For 16 crystals that contain zinc, the minimum direct gaps were calculated with LDA+U, using Quantum ESPRESSO. The results are collected in the following table. Before these calculations, the structures had been relaxed with a different method, PBEsol. The mean atomic mass was derived from the formula of each crystal rather than from the calculations.

| crystal | mean atomic mass (u) | minimum direct gap (eV) |
|---|---|---|
| MgZnO2 (P3m1) | 30.42 | 2.04 |
| MgZnTe2 (P3m1) | 86.22 | 1.22 |
| Zn2GaPN4 (I-4) | 35.94 | 3.14 |
| Zn2AlPN4 (I-4) | 30.59 | 3.69 |
| ZnCdSe2 (P6_3mc) | 83.93 | 0.51 |
| Zn3SeS2 (Imm2) | 56.54 | 1.66 |
| LiZnPO4 (I-4) | 23.90 | 5.09 |
| ZnF2 (rutile) | 34.46 | 4.26 |
| Zn4CdSe3S2 (I-4m2) | 67.50 | 1.13 |
| ZnCr2O4 (I4_1/amd) | 33.34 | 2.03 |
| ScZnAlO4 (R3m) | 28.76 | 2.65 |
| MgZnO2 (R-3m) | 30.42 | 3.16 |
| ScZnInO4 (R3m) | 41.31 | 2.02 |
| ScZn2PN4 (I-4) | 32.84 | 3.20 |
| MgZnO2 (Fmm2) | 30.42 | 2.07 |
| Zn2InPN4 (I-4) | 41.57 | 2.03 |

As a tendency, the minimum direct gap decreased across the table as the mean atomic mass increased. One exception was ZnF2: its mean atomic mass was higher than that of MgZnO2 (P3m1) (34.46 u against 30.42 u), yet its minimum direct gap, 4.26 eV, was larger than the 2.04 eV of MgZnO2 (P3m1). Splitting the table into the 3 crystals that contain selenium and the rest gave mean values of the minimum direct gap of 1.10 eV and 2.82 eV, respectively. The minimum direct gap decreased step by step along the series Zn2AlPN4 3.69 eV, Zn2GaPN4 3.14 eV, Zn2InPN4 2.03 eV, in which one element moved down its group and nothing else changed. Such calculations left open whether all these crystals could be made. Some of them had never existed except on paper.